### Calculated values for crystals of space group P3m1, longitudinal speed of sound, Poisson's ratio, shear modulus and bulk modulus

Using MACE-MPA-0 in MACE 0.3.16, we computed the longitudinal speed of sound, Poisson's ratio, shear modulus and bulk modulus of 17 crystals of space group P3m1. The table summarizes what came out.

```
crystal        longitudinal speed of sound (km/s)  Poisson's ratio  shear modulus (GPa)  bulk modulus (GPa)
In5Cu6Ag                                    2.932           0.4600                 5.07               61.78
SrMgCuBi2                                   2.699           0.4253                 6.20               39.43
Mg8Hg4TeSe4S7                               3.890           0.3601                14.31               46.38
Mg2BeSeS2                                   5.401           0.3765                14.84               55.13
LiCrAsCl                                    4.119           0.3026                18.47               40.63
InAuPdSn                                    3.190           0.3881                18.85               77.99
EuZn2AsP                                    4.138           0.2780                32.44               62.25
CoNiPdSi6                                   6.651           0.3812                43.34              167.99
CoNiCu3Pt                                   4.749           0.3301                63.80              166.46
Si5GeSnC5                                   7.557           0.2779                74.75              143.40
ReWMoO9                                     6.676           0.2933                77.79              162.20
TiCrC                                       7.448           0.3083                85.01              193.34
B2PN                                       10.074           0.2899                91.62              187.44
Ta2NbVC2                                    6.072           0.3140               110.49              260.12
YNbN2                                       7.564           0.2678               126.15              229.53
NiRhRu2                                     6.278           0.2794               136.91              264.65
TaW2Mo3C6                                   7.186           0.3195               164.20              400.09
```

The longitudinal speed of sound spans a range from 2.699 km/s for SrMgCuBi2 up to 10.074 km/s for B2PN. The table shows a positive tendency between longitudinal speed of sound and shear modulus. A higher longitudinal speed of sound mostly comes with a higher shear modulus. A counterexample: Si5GeSnC5 (longitudinal speed of sound 7.557 km/s, shear modulus 74.75 GPa) and NiRhRu2 (longitudinal speed of sound 6.278 km/s, shear modulus 136.91 GPa). The longitudinal speed of sound of Si5GeSnC5 is higher, yet its shear modulus is lower. B2PN and TaW2Mo3C6 form a further exception. B2PN has 10.074 km/s for its longitudinal speed of sound and TaW2Mo3C6 has 7.186 km/s, so the longitudinal speed of sound of B2PN is higher. Even so, B2PN has a shear modulus of 91.62 GPa, which is lower than the 164.20 GPa of TaW2Mo3C6. Group the rows into the 3 crystals that contain copper and the rest. The first group has a mean longitudinal speed of sound of 3.460 km/s, the second a mean of 6.160 km/s.